## Calculated ionisation energy, electron affinity and band gap for films with (11-20) faces

We start from a table of 10 films with (11-20) faces. The columns give the ionisation energy, electron affinity and band gap, which were obtained from LDA calculations run in CP2K. Before these calculations, the crystal structures had been relaxed with HSE06.

```
crystal             crystal structure    film  ionisation energy (eV)  electron affinity (eV)  band gap (eV)
Y2ZnNiO6(11-20)                   R-3   5.4 Å                     6.4                     6.0          0.388
MgTe(11-20)                 NiAs type  12.5 Å                     6.1                     4.8          1.284
SnPb3O6(11-20)                    R-3  11.9 Å                     5.5                     4.6          0.885
Zn3HgS4(11-20)                   P3m1   9.6 Å                     5.9                     4.4          1.557
Mg2ZnCdO4(11-20)                 P3m1   6.7 Å                     5.9                     4.4          1.510
Al2Ga3SbP4(11-20)                 R3m   7.9 Å                     5.3                     4.3          0.950
Ga4InP5(11-20)                    R3m   7.8 Å                     5.5                     4.3          1.208
InBiO3(11-20)                     R3c   8.8 Å                     6.5                     4.1          2.325
Zn2Cd3Te3S2(11-20)                R3m   4.3 Å                     5.8                     3.6          2.236
ZrZnN2(11-20)                    P3m1   6.5 Å                     4.8                     2.7          2.140
```

Reading down the band gap column, InBiO3(11-20) has the largest value at 2.325 eV, and Y2ZnNiO6(11-20) has the smallest at 0.388 eV. As a rule, a larger electron affinity tends to come with a smaller band gap in this table, though not in every case. A departure from this is found for MgTe(11-20) and Al2Ga3SbP4(11-20). Although the electron affinity of MgTe(11-20) is larger (4.8 eV versus 4.3 eV), its band gap is larger (1.284 eV versus 0.950 eV).